Minimum direct gap, mean nearest-neighbour distance and density in a set of crystals that contain nitrogen

The minimum direct gap, mean nearest-neighbour distance and density tabulated here were calculated for 9 crystals that contain nitrogen. The calculations used r2SCAN+D3(BJ) and were run in VASP 6.6.1. Mean atomic masses are included for reference. They are fixed by the composition and do not come from the calculations.

<table>
<tr><th>crystal</th><th>structure</th><th>minimum direct gap (eV)</th><th>mean nearest-neighbour distance (Å)</th><th>mean atomic mass (u)</th><th>density (g/cm³)</th></tr>
<tr><td>MgZnBrN</td><td>R3m</td><td>1.786</td><td>2.28</td><td>46</td><td>5.2</td></tr>
<tr><td>Cu3N</td><td>ReO3 type</td><td>0.806</td><td>1.89</td><td>51</td><td>6.3</td></tr>
<tr><td>MgSiN2</td><td>Pna2_1</td><td>5.336</td><td>1.82</td><td>20</td><td>3.2</td></tr>
<tr><td>Al2InBN4</td><td>Amm2</td><td>0.452</td><td>1.72</td><td>29</td><td>3.4</td></tr>
<tr><td>AlBN2</td><td>P-6m2</td><td>2.992</td><td>1.65</td><td>16</td><td>2.2</td></tr>
<tr><td>Ag2C2SN2O</td><td>Pm</td><td>2.676</td><td>1.48</td><td>39</td><td>4.0</td></tr>
<tr><td>SeC2S2N2</td><td>Pnma</td><td>2.599</td><td>1.46</td><td>28</td><td>2.4</td></tr>
<tr><td>GaH2N</td><td>P3m1</td><td>3.937</td><td>1.29</td><td>21</td><td>3.5</td></tr>
<tr><td>TeH4CN2</td><td>P2_12_12</td><td>2.337</td><td>1.19</td><td>21</td><td>2.6</td></tr>
</table>

As a rule, though not without exceptions, the crystals with a larger minimum direct gap are those with a lower mean atomic mass. One departure from the trend involves MgZnBrN and Al2InBN4. The minimum direct gap is 1.786 eV for MgZnBrN and 0.452 eV for Al2InBN4, whereas the mean atomic mass is 46 u and 29 u respectively, so the mean atomic mass of MgZnBrN is higher despite its larger minimum direct gap. In terms of minimum direct gap, MgSiN2 (5.336 eV) and Al2InBN4 (0.452 eV) mark the two ends of the range.